Point defects in crystals that contain nitrogen: maximum atomic spin moment and gap between filled and empty levels

The table below lists the maximum atomic spin moment and gap between filled and empty levels of 10 point defects in crystals that contain nitrogen. All values were calculated with LAK in VASP 6.6.1. The geometries used here come from an earlier relaxation with PBEsol, not with the method that produced the tabulated values.

```
crystal     crystal structure                                                                               defect  max. spin moment of an atom (μB)  gap between filled and empty levels (eV)
Sn3N4                    P31c                                           Sn vacancy (site 1 of 2), cell of 27 atoms                              0.86                                     0.000
Si2Ge3SnN8                 Pm                                           Ge vacancy (site 2 of 3), cell of 27 atoms                              0.71                                     0.316
AlGa2BN4                   Pm                                                          B vacancy, cell of 31 atoms                              0.55                                     0.690
Ga2InN3                 I-4m2                                                         In vacancy, cell of 29 atoms                              0.48                                     0.312
Al3GaB2N6                  Cm                                            B vacancy (site 2 of 2), cell of 35 atoms                              0.44                                     0.000
BN                     Cmc2_1          H interstitial, +1.6% biaxial strain in the (11-20) plane, cell of 33 atoms                              0.37                                     1.902
Si2N2O                 Cmc2_1                                                           Sb-doped, cell of 30 atoms                              0.23                                     1.348
AlGaInN3                 Imm2                                                           Cd-doped, cell of 30 atoms                              0.20                                     0.000
AlGaIn2N4                 I-4  In vacancy (site 1 of 2), +1.5% biaxial strain in the (001) plane, cell of 31 atoms                              0.19                                     0.000
ScAl4InN6                  Cm                                                           Pb-doped, cell of 36 atoms                              0.16                                     0.485
```

Knowing the gap between filled and empty levels of a crystal here tells you little about its maximum atomic spin moment, because the two do not track each other in any clear way. A mean gap between filled and empty levels of 0.200 eV is found for the 5 crystals that contain gallium, against 0.810 eV for the remaining ones.